**Calculated mean nearest-neighbour distance, formation energy and density for crystals of space group P2/m**

Calculated data: mean nearest-neighbour distance, formation energy and density of 12 crystals of space group P2/m. Method: LDA. Program: VASP 6.6.1. The mean atomic mass is not a calculated result. It follows from the formula.

| crystal | mean nearest-neighbour distance (Å) | mean atomic mass (u) | formation energy (eV/atom) | density (g/cm³) |
|---|---|---|---|---|
| Mg4CdCuO6 | 2.043 | 31 | -2.3494 | 5.24 |
| NbVC | 2.046 | 52 | -0.5033 | 7.20 |
| TiNbN2 | 2.108 | 42 | -1.8211 | 7.19 |
| TaNbC | 2.169 | 95 | -0.5838 | 11.70 |
| HfV2WS8 | 2.327 | 60 | -0.9997 | 5.89 |
| CoPdRu2Si8 | 2.340 | 49 | -0.4010 | 5.74 |
| Zn2Co4AgAu | 2.492 | 84 | 0.1886 | 11.31 |
| WMo3 | 2.700 | 118 | -0.0023 | 12.90 |
| Sb4Te3S3 | 2.754 | 97 | -0.1898 | 5.97 |
| AsPTe3 | 2.774 | 98 | 0.0592 | 6.32 |
| CuSbI4 | 2.815 | 115 | -0.5305 | 5.90 |
| K4IBrCl2 | 3.110 | 54 | -1.9820 | 2.82 |

A larger mean nearest-neighbour distance mostly goes with a higher mean atomic mass in this table. Compare K4IBrCl2 with WMo3. K4IBrCl2 has the larger mean nearest-neighbour distance (3.110 Å against 2.700 Å), but its mean atomic mass is lower (54 u against 118 u). The mean nearest-neighbour distance of K4IBrCl2 is 3.110 Å, the largest here. The mean nearest-neighbour distance of Mg4CdCuO6 is 2.043 Å, the smallest here.

Densities from LDA are usually slightly high, because its volumes are slightly small.